Calculations with PBEsol in GPAW give the maximum gap near the Fermi level, distance to the site's neighbours and change in volume per atom of the 8 point defects in crystals that contain carbon shown in the table.

```
crystal,crystal structure,defect,max. gap near the Fermi level (eV),mean distance to neighbours (Å),change in volume (%)
C,I4_1/amd,"6.25% B, −1% biaxial strain in the (001) plane",3.40,1.5653,1.01
SiCO4,P2_1,"Al-doped, cell of 24 atoms",5.79,1.7558,15.82
Si4PbC5,I-4,5% N,1.88,1.9517,-0.41
Al4C3,R-3m,"Zn-doped, cell of 28 atoms",0.98,2.0734,0.49
ZrSiC2,P6_3mc,"Hf-doped, +1% biaxial strain in the (0001) plane, cell of 32 atoms",0.86,2.1345,-0.09
HfSiC2,R3m,"In-doped, cell of 28 atoms",1.29,2.2867,2.70
Si3GeC2,C2,16.7% As,0.38,2.3493,-0.32
LiC,Immm,"Na-doped, cell of 32 atoms",3.32,2.5025,3.38
```

As a rule, though not without exception, a crystal with a larger change in volume per atom also has a larger maximum gap near the Fermi level. An exception: Zn-doped Al4C3 has a larger change in volume per atom than Si4PbC5 with 5% N (0.49 % and -0.41 %), but the maximum gap near the Fermi level of Zn-doped Al4C3, 0.98 eV, is smaller than that of Si4PbC5 with 5% N, 1.88 eV. The largest maximum gap near the Fermi level in the table belongs to Al-doped SiCO4, with 5.79 eV. The smallest belongs to Si3GeC2 with 16.7% As, with 0.38 eV.